## A table of volume per atom and Debye temperature for crystals of space group Pmm2 that contain nitrogen

In this example we consider 15 crystals of space group Pmm2 that contain nitrogen. For each of them the volume per atom and Debye temperature were calculated at the PET-OMat-S level using UPET, and the results are collected in the following table.

```
crystal,volume per atom (Å³),elastic Debye temperature (K)
TaVN2,9.849,694
W3Mo5N8,10.147,639
Ta2NbVN4,10.460,669
TiTa2NbN4,10.717,661
Nb7MoN8,10.807,694
Nb3MoN4,10.855,689
TaNb3N4,11.071,701
HfTa2NbN4,11.192,593
Ta3Nb3C2N4,11.226,616
Zr2HfVN4,11.345,551
ZrHfNb2N4,11.404,582
TaNb3As2N2,14.408,486
GaInAsN,19.466,271
Al4As3N,19.472,429
In4SbP2N,25.337,255
```

The table suggests an inverse connection between Debye temperature and volume per atom. Crystals with a higher Debye temperature usually show a smaller volume per atom. The trend does not hold for TaNb3N4 and W3Mo5N8. Although the Debye temperature of TaNb3N4 is higher (701 K compared with 639 K), its volume per atom of 11.071 Å³ is larger than the 10.147 Å³ of W3Mo5N8. Among these crystals, the volume per atom is largest for In4SbP2N and smallest for TaVN2, with values of 25.337 Å³ and 9.849 Å³ respectively.